**Crystals with the Heusler structure that contain ruthenium compared by elastic constant C12, elastic constant C44, density and lattice parameter a**

Below are elastic constant C12, elastic constant C44, density and lattice parameter a of 9 crystals with the Heusler structure that contain ruthenium. None of the values is measured. They were computed in UPET with PET-OMat-S.

| crystal | C12 (GPa) | C44 (GPa) | density (g/cm³) | a (Å) |
|---|---|---|---|---|
| LiGa2Ru | 101.77 | 80 | 7.35 | 6.07 |
| ScTaRu2 | 100.36 | 84 | 11.03 | 6.36 |
| NiAg2Ru | 144.42 | 86 | 10.18 | 6.26 |
| NbRuMo2 | 173.33 | 88 | 10.07 | 6.34 |
| GaNi2Ru | 219.27 | 88 | 9.60 | 5.84 |
| AlRu2Mo | 206.82 | 99 | 9.47 | 6.11 |
| FeRu2Sn | 157.28 | 102 | 10.35 | 6.23 |
| AlCu2Ru | 173.66 | 106 | 8.17 | 5.92 |
| Al2NiRu | 143.13 | 113 | 6.95 | 5.89 |

The trend is positive. A larger lattice parameter a usually comes with a higher density. LiGa2Ru goes against this trend. Its lattice parameter a is larger than that of GaNi2Ru, 6.07 Å against 5.84 Å. Yet its density is lower, 7.35 g/cm³ against 9.60 g/cm³. Mean density: 8.20 g/cm³ for the 3 crystals that contain aluminium, 9.76 g/cm³ for all others. The highest density belongs to ScTaRu2, at 11.03 g/cm³. The lowest belongs to Al2NiRu, at 6.95 g/cm³.